### Calculated volume per atom and density for crystals of space group R-3m that contain boron

The table below lists volume per atom and density for 18 crystals of space group R-3m that contain boron, calculated with MACE-MPA-0 in MACE. Mean atomic mass comes directly from the chemical formula, not from the calculations.

```
crystal   volume per atom (Å³)  mean atomic mass (u)  density (g/cm³)
TaNbB2                  12.203                    74            10.05
B6O                      7.242                    12             2.65
B                        7.171                    11             2.50
CrMoB4                   8.580                    32             6.17
B4C                      7.422                    11             2.47
TaMoB2                  11.664                    75            10.62
TaWB2                   11.640                    97            13.78
SiB4                     9.156                    14             2.59
B13C2                    7.423                    11             2.45
BSb                     18.883                    66             5.83
Nb2BO                   11.786                    53             7.49
TiMn2B6                  7.739                    25             5.31
MoB2                     9.269                    39             7.02
BP                      11.535                    21             3.01
Hf8B3NO4                12.699                    96            12.57
Ti2MnB6                  8.150                    24             4.88
Hf5B4N                  13.771                    95            11.45
BAs                     13.732                    43             5.18
```

- Volume per atom is largest for BSb (18.883 Å³) and smallest for B (7.171 Å³).
- In most pairs of crystals, the one with the larger volume per atom also has the higher mean atomic mass.
- An exception: BSb has a volume per atom of 18.883 Å³ against 11.640 Å³ for TaWB2, so the larger value, but a mean atomic mass of 66 u against 97 u, which is lower.
- Hf5B4N (volume per atom 13.771 Å³, mean atomic mass 95 u) and BAs (volume per atom 13.732 Å³, mean atomic mass 43 u) match closely in volume per atom but not in mean atomic mass.
- Going down the group gives a rising volume per atom at every step: BP 11.535 Å³, BAs 13.732 Å³, BSb 18.883 Å³.